SevenNet-l3i5+D3(BJ) calculations in SevenNet 0.13.0 gave the layer spacing, mean nearest-neighbour distance and energy above the bulk listed here for 8 sheets that contain oxygen.

```
crystal      form  layer spacing (Å)  mean nearest-neighbour distance (Å)  energy above the bulk (J/m²)
SnPb3O4  2 layers             5.8696                                 2.22                          0.45
HfO2     3 layers             4.5865                                 2.10                          0.38
AgSO3F   2 layers             5.6055                                 1.62                          0.35
ZnSn3O4  2 layers             4.7675                                 2.12                          0.41
PtO2     3 layers             4.1213                                 2.05                          0.71
YIO      2 layers             9.1323                                 2.62                          0.29
AsPO4    2 layers             4.0762                                 1.59                          0.89
Tl2O     2 layers             6.2826                                 2.56                          0.41
```

The energy above the bulk ranges from 0.29 J/m² for YIO to 0.89 J/m² for AsPO4. A higher energy above the bulk tends to go with a smaller layer spacing. Not all crystals follow this. SnPb3O4 has a higher energy above the bulk than HfO2 (0.45 J/m² against 0.38 J/m²) but a larger layer spacing (5.8696 Å against 4.5865 Å).